Calculated distance to the site's neighbours, change in volume per atom and gap between filled and empty levels, nitrogen-doped crystals that contain oxygen

Calculated values of distance to the site's neighbours, change in volume per atom and gap between filled and empty levels for 18 nitrogen-doped crystals that contain oxygen are given below. All runs used r2SCAN in the unnamed code.

| crystal | crystal structure | defect | mean distance to neighbours (Å) | change in volume (%) | gap between filled and empty levels (eV) |
|---|---|---|---|---|---|
| SiGeO4 | Cmmm | N-doped, cell of 24 atoms | 1.8602 | 1.0 | 1.521 |
| Na3InP2O8 | C2/m | N-doped, cell of 42 atoms | 1.6415 | 0.8 | 1.576 |
| Na2MgC2O6 | R-3 | N-doped, cell of 44 atoms | 1.3067 | 0.8 | 2.428 |
| Al3GaO6 | Cm | N-doped, cell of 40 atoms | 2.0047 | 0.7 | 1.337 |
| Y2TaNbO8 | C2 | N-doped, cell of 24 atoms | 1.9771 | 0.7 | 1.241 |
| HfTi3O8 | Cm | N-doped, cell of 36 atoms | 2.0357 | 0.7 | 1.131 |
| Mg2SiO4 | P-3m1 | N-doped, cell of 42 atoms | 1.6766 | 0.7 | 0.000 |
| CsBe2BO3F2 | R32 | N-doped, cell of 36 atoms | 1.4454 | 0.5 | 2.369 |
| Ba3SrTa2O9 | P6_3/m | N-doped, cell of 30 atoms | 2.1820 | 0.4 | 1.186 |
| ZrTi3O8 | C222 | N-doped, cell of 36 atoms | 2.0767 | 0.3 | 1.419 |
| Ca2PtO4 | Pbam | N-doped, cell of 28 atoms | 1.9989 | 0.2 | 0.878 |
| HfTiO4 | P2_1/m | N-doped, cell of 24 atoms | 2.1383 | 0.1 | 1.294 |
| Ti3O | P-31c | N-doped, cell of 48 atoms | 2.0824 | 0.1 | 0.000 |
| Mg2VO3 | Immm | N-doped, cell of 36 atoms | 2.0843 | 0.0 | 0.000 |
| ZnO | wurtzite | N-doped, cell of 36 atoms | 1.9383 | 0.0 | 0.000 |
| MgCr2O4 | I4_1/amd | N-doped, cell of 28 atoms | 1.9607 | -0.1 | 0.512 |
| ZnCr2O4 | I4_1/amd | N-doped, cell of 28 atoms | 1.9425 | -0.3 | 0.472 |
| Cu2O | Pn-3m | N-doped, cell of 24 atoms | 1.7988 | -0.5 | 0.000 |

The table showed a tendency for the change in volume per atom to be larger in crystals whose gap between filled and empty levels was larger. Against this tendency, the change in volume per atom of N-doped HfTiO4 (0.1 %) was smaller than that of N-doped Mg2SiO4 (0.7 %), even though N-doped HfTiO4 had the larger gap between filled and empty levels (1.294 eV against 0.000 eV).